## Substitution energy, density of states near the Fermi level and change in volume per atom in point defects in crystals that contain aluminium

This table covers 9 point defects in crystals that contain aluminium. It gives their substitution energy, density of states near the Fermi level and change in volume per atom, calculated with HSE06. The program was the unnamed code.

| crystal | crystal structure | defect | substitution energy (eV) | DOS within 0.4 eV of the Fermi level (states/eV per atom) | change in volume (%) |
|---|---|---|---|---|---|
| Al2WMo5 | P-4m2 | Mn-doped, cell of 32 atoms | 2.41 | 0.4 | -1.11 |
| Al4Ni3Rh | P4/mmm | Mn-doped, cell of 32 atoms | 2.38 | 0.3 | -0.03 |
| AlCu | C2/m | Hg-doped, cell of 30 atoms | 0.66 | 0.2 | 1.49 |
| Al | I4/mmm | Be-doped, cell of 36 atoms | 0.71 | 0.3 | -1.26 |
| AlAs | NiAs type | Ga-doped, cell of 48 atoms | 0.79 | 0.2 | 0.28 |
| Al2Pt | antifluorite | Ir-doped, cell of 24 atoms | 0.64 | 0.3 | -0.31 |
| AlPd | P2_13 | Ni-doped, cell of 32 atoms | 0.96 | 0.2 | -0.94 |
| AlCo2Si2 | P-3m1 | In-doped, cell of 45 atoms | 2.31 | 0.2 | 1.60 |
| AlPt3 | Cu3Au type | Pd-doped, cell of 32 atoms | 0.17 | 0.5 | -0.04 |

The substitution energy is highest for Mn-doped Al2WMo5, 2.41 eV, and lowest for Pd-doped AlPt3, 0.17 eV. In this table the substitution energy and the density of states near the Fermi level show no clear relation. The defects have no charge, and the pure elements serve as the source and sink of atoms.